Computed values for crystals that contain aluminium: density and volume per atom

What follows is a table of 10 crystals that contain aluminium. The density and volume per atom given for each were calculated in the unnamed code with PBE.

| crystal | structure | density (g/cm³) | volume per atom (Å³) |
|---|---|---|---|
| AlH7 | P4mm | 0.6 | 12.15 |
| AlO6 | P-3m1 | 2.4 | 12.40 |
| Ta3AlSn2Bi2O16 | P1 | 8.6 | 11.95 |
| AlNi3 | R-3m | 7.3 | 11.52 |
| Al3H2 | R-3m | 2.4 | 11.27 |
| AlCo4 | I4/mmm | 6.1 | 14.40 |
| ScAl3As4 | P3m1 | 3.6 | 24.77 |
| Al4Co3Ni | Pmmm | 6.1 | 11.77 |
| AlB3P4 | P6mm | 2.8 | 13.58 |
| Al3InSb4 | Pmm2 | 4.5 | 31.57 |

Of all the crystals in the table, Ta3AlSn2Bi2O16 has the highest density, 8.6 g/cm³, and AlH7 the lowest, 0.6 g/cm³. If one sorts the table by volume per atom, the density shows no clear pattern along the list.

The mean atomic mass divided by the volume per atom gives the density. A factor of 1.6605 converts this from u per Å³ to g/cm³. The volume per atom of AlH7 (12.15 Å³) is close to that of Ta3AlSn2Bi2O16 (11.95 Å³). Their density, however, differs clearly, 0.6 g/cm³ against 8.6 g/cm³.